### Calculated minimum direct gap and effective hole mass of crystals that contain aluminium

The table below lists the minimum direct gap and effective hole mass of 13 crystals that contain aluminium, calculated with AM05 in VASP. The structures were taken from an earlier relaxation with r2SCAN. Unlike the other columns, the mean atomic mass is obtained from the formula rather than from the calculations. Whether each of these crystals can actually be made is not established by such calculations. Some are known only on paper.

| crystal | structure | minimum direct gap (eV) | mean atomic mass (u) | hole mass (mₑ) |
|---|---|---|---|---|
| AlCdNO | Pmc2_1 | 1.565 | 42.35 | 1.04 |
| SrTiAl2O6 | I-42m | 1.624 | 28.54 | 1.02 |
| SrZrAl2O6 | I-42m | 2.808 | 32.88 | 0.99 |
| SrHfAl2O6 | I-42m | 3.235 | 41.61 | 0.98 |
| La2YAl3O9 | P-3m1 | 3.441 | 39.44 | 0.84 |
| Al3CuP2Se2 | P-4m2 | 0.970 | 45.55 | 0.55 |
| La2ScAlSe6 | Fm-3m | 0.809 | 82.36 | 0.41 |
| AlInBP3 | Cm | 0.717 | 40.92 | 0.27 |
| BeAl2SiAs4 | I-42m | 1.126 | 48.84 | 0.24 |
| Al3In2As3P2 | R3m | 0.869 | 59.73 | 0.22 |
| AlGa2In2P5 | R3m | 0.896 | 55.09 | 0.22 |
| AlGa2As2P | P3m1 | 1.059 | 57.87 | 0.15 |
| AlInBAs3 | Cm | 0.512 | 62.90 | 0.13 |

With 1.04 mₑ, the effective hole mass of AlCdNO is the largest in the table. That of AlInBAs3, 0.13 mₑ, is the smallest. Crystals with a larger effective hole mass tend to have a lower mean atomic mass. The trend does not hold for La2ScAlSe6 and AlGa2In2P5. Although the effective hole mass of La2ScAlSe6 is larger, at 0.41 mₑ compared with 0.22 mₑ, its mean atomic mass is higher: 82.36 u against 55.09 u.